**Table: densities of states near the Fermi level for crystals of two elements**

The table lists the densities of states near the Fermi level of 13 crystals of two elements, which we calculate with vdW-DF-cx in Quantum ESPRESSO 7.5. The crystal structures were relaxed beforehand, with PBEsol. The mean atomic mass is listed for reference. It was not computed. It is fixed by the formula.

```
crystal,mean atomic mass (u),DOS within 0.2 eV of the Fermi level (states/eV per atom)
NbB2 (P6/mmm),38.2,0.331
PtSe (NiAs type),137.0,0.550
W4Mo3 (I4mm),146.2,0.798
MoN (P6_3/mmc),55.0,0.378
Ta3W4 (I4mm),182.6,0.753
InP (rock salt),72.9,0.529
NbO2 (rutile),41.6,0.503
Rb3Bi2 (C2/c),134.9,0.963
Ta2W (Fmmm),181.9,0.911
TaO2 (rutile),71.0,0.407
SiPb3 (P-6m2),162.4,0.590
W3Mo2 (C2/m),148.7,0.524
NbAs2 (I4/mmm),80.9,0.465
```

Now compare mean atomic mass and density of states near the Fermi level. Crystals with a higher mean atomic mass mostly have a higher density of states near the Fermi level as well. This is a tendency, not a strict rule. Not every pair follows the trend. For SiPb3 the mean atomic mass is 162.4 u and the density of states near the Fermi level is 0.590 states/eV per atom. For Rb3Bi2 they are 134.9 u and 0.963 states/eV per atom. So SiPb3 has the higher mean atomic mass, but its density of states near the Fermi level is lower. Compare two groups. Group one: the 4 crystals that contain tungsten, with a mean density of states near the Fermi level of 0.747 states/eV per atom. Group two: the rest, with 0.524 states/eV per atom. Compare PtSe and Rb3Bi2. Their mean atomic mass is nearly the same: 137.0 u and 134.9 u. Their density of states near the Fermi level is clearly not: 0.550 states/eV per atom and 0.963 states/eV per atom. For Rb3Bi2 the density of states near the Fermi level is 0.963 states/eV per atom. No crystal in the table goes above that. For NbB2 it is 0.331 states/eV per atom, and none goes below.